## Distance to the site's neighbours and maximum gap near the Fermi level for nitrogen-doped crystals

Here we collect 11 nitrogen-doped crystals. For each one the table gives the distance to the site's neighbours and maximum gap near the Fermi level, calculated with PBEsol using Quantum ESPRESSO 7.5.

```
crystal    crystal structure                            defect  mean distance to neighbours (Å)  max. gap near the Fermi level (eV)
Y3ScO6                  P3m1         N-doped, cell of 30 atoms                            2.238                                2.80
SnO                        –  N-doped, sheet, cell of 36 atoms                            2.188                                2.53
ZrO2                  P2_1/c         N-doped, cell of 24 atoms                            2.133                                2.36
SiC                 wurtzite         N-doped, cell of 48 atoms                            1.905                                2.11
HfTiO4               P-42_1m         N-doped, cell of 24 atoms                            2.071                                1.93
Ba2ZrTiO6               P4mm         N-doped, cell of 40 atoms                            1.902                                1.79
Nb2O5                   Pbam         N-doped, cell of 28 atoms                            1.957                                1.21
ZnSe                wurtzite         N-doped, cell of 36 atoms                            1.951                                1.21
MgZnGeO4                Imma         N-doped, cell of 28 atoms                            1.971                                1.19
Ag4SO                  P-43m         N-doped, cell of 24 atoms                            1.995                                0.77
BeSiCO                  Pmm2         N-doped, cell of 32 atoms                            1.759                                0.72
```

- The largest maximum gap near the Fermi level in the table belongs to N-doped Y3ScO6 (2.80 eV). The smallest maximum gap near the Fermi level belongs to N-doped BeSiCO (0.72 eV).
- If you compare pairs of crystals, the one with the larger distance to the site's neighbours mostly also has the larger maximum gap near the Fermi level.
- Compare N-doped Ag4SO with N-doped SiC: N-doped Ag4SO has a larger distance to the site's neighbours (1.995 Å versus 1.905 Å), and still its maximum gap near the Fermi level of 0.77 eV is smaller than the 2.11 eV of N-doped SiC.